# Films with (11-20) faces: surface energy and band gap

Using VASP with PBEsol, the surface energy and band gap of 8 films with (11-20) faces were calculated, and they are listed in the following table.

| crystal | crystal structure | film | surface energy (J/m²) | band gap (eV) |
|---|---|---|---|---|
| Zn5SeS4(11-20) | R3m | 5.7 Å | 0.50 | 2.51 |
| Zn3HgS4(11-20) | P3m1 | 7.7 Å | 0.33 | 1.88 |
| Ga3AlAs4(11-20) | R3m | 4.0 Å | 0.59 | 1.59 |
| CdSe(11-20) | wurtzite | 10.8 Å | 0.30 | 1.39 |
| NaRhO2(11-20) | R-3m | 6.2 Å | 1.89 | 0.00 |
| Ag6Au(11-20) | R-3 | 3.8 Å | 1.15 | 0.00 |
| Ti2O(11-20) | CdI2 type | 7.4 Å | 2.37 | 0.00 |
| TiS(11-20) | WC type | 9.7 Å | 2.00 | 0.00 |

Crystals with a larger band gap mostly have a lower surface energy. The tendency does not hold for Zn5SeS4(11-20) and CdSe(11-20). Although the band gap of Zn5SeS4(11-20) is larger (2.51 eV against 1.39 eV), its surface energy is higher (0.50 J/m² against 0.30 J/m²). Ti2O(11-20) has the highest surface energy in the table, 2.37 J/m², and CdSe(11-20) has the lowest, 0.30 J/m².